The table below lists the calculated density of states near the Fermi level, work function and mean nearest-neighbour distance of 8 sheets that contain titanium. All values were obtained with r2SCAN+D3(BJ) in VASP 6.6.1.

| crystal | form | DOS within 0.2 eV of the Fermi level (states/eV per atom) | work function (eV) | mean nearest-neighbour distance (Å) |
|---|---|---|---|---|
| TiBrO | 2 layers | 0.5 | 4.833 | 2.2103 |
| TiClO | single layer | 0.5 | 5.084 | 2.1232 |
| TiSe2 | 3 layers | 0.2 | 5.454 | 2.5471 |
| TiSeS | 2 layers | 0.2 | 5.571 | 2.4583 |
| TiSnSe3S | single layer | 0.2 | 5.989 | 2.5321 |
| Ti2PTe2 | 3 layers | 0.4 | 5.021 | 2.5920 |
| TiNbSe | single layer | 0.6 | 4.393 | 2.6564 |
| TiTe2 | 3 layers | 0.4 | 4.972 | 2.7636 |

The largest work function in the table belongs to TiSnSe3S (5.989 eV), the smallest to TiNbSe (4.393 eV). Where the work function is larger, the density of states near the Fermi level is generally lower. One departure from the rule concerns TiClO and TiTe2. Although TiClO has the larger work function (5.084 eV, compared with 4.972 eV), its density of states near the Fermi level of 0.5 states/eV per atom is higher than the 0.4 states/eV per atom of TiTe2.